For 8 crystals that contain lithium, the table gives the maximum zone-centre phonon frequency without LO shift, heat capacity at 300 K and elastic constant C12, as calculated with PBEsol in VASP 6.6.1.

| crystal | max. phonon at Γ, no LO shift (cm⁻¹) | isobaric heat capacity at 300 K (J/(K·mol of atoms)) | C12 (GPa) |
|---|---|---|---|
| LiAg2Ge (Heusler) | 327.2 | 24.7 | 74.91 |
| LiCl (rock salt) | 208.7 | 24.5 | 21.04 |
| KLiSe (P4/nmm) | 370.2 | 23.9 | 10.16 |
| LiAlAg2 (Heusler) | 369.0 | 23.7 | 74.91 |
| LiGa2Rh (Heusler) | 395.6 | 23.5 | 113.97 |
| Li2AuGe (F-43m) | 383.8 | 23.2 | 62.88 |
| Li2InPd (F-43m) | 381.9 | 23.2 | 63.00 |
| LiCo2Ge (Heusler) | 511.0 | 21.9 | 122.34 |

- Crystals with a higher maximum zone-centre phonon frequency without LO shift mostly have a lower heat capacity at 300 K.
- This does not hold for LiGa2Rh and Li2InPd. The maximum zone-centre phonon frequency without LO shift of LiGa2Rh, 395.6 cm⁻¹, exceeds the 381.9 cm⁻¹ of Li2InPd, but the heat capacity at 300 K of LiGa2Rh is higher: 23.5 J/(K·mol of atoms) against 23.2 J/(K·mol of atoms).
- Of all entries, LiCo2Ge has the highest maximum zone-centre phonon frequency without LO shift and LiCl the lowest: 511.0 cm⁻¹ and 208.7 cm⁻¹.